### Results table: band gap and electron affinity of films with (010) faces

Below are 9 films with (010) faces with their band gap and electron affinity, as calculated using GPAW 26.7.0 with PBE0@PBE. All geometries come from an earlier relaxation with PBE.

```
crystal,crystal structure,film,band gap (eV),electron affinity (eV)
BaGa2As2(010),P2_1/c,5.1 Å,1.9,2.14
TaAlO4(010),Pbcn,17.1 Å,5.9,2.77
Ta2O5(010),Pmmn,6.6 Å,4.4,2.83
Al2Ga2InAs5(010),Cm,8.2 Å,2.5,3.41
HfSnO4(010),P2_1/m,7.0 Å,5.2,3.64
AlGa2InP4(010),Cm,9.9 Å,2.4,3.77
Zn2CdSe3(010),Imm2,18.7 Å,2.7,4.02
Al3BP4(010),Cm,5.6 Å,2.1,4.22
GeO2(010),Pbcn,8.1 Å,3.6,5.90
```

There is no evident trend linking electron affinity to band gap in the data below. Electron affinity ranges from 2.14 eV for BaGa2As2(010) up to 5.90 eV for GeO2(010).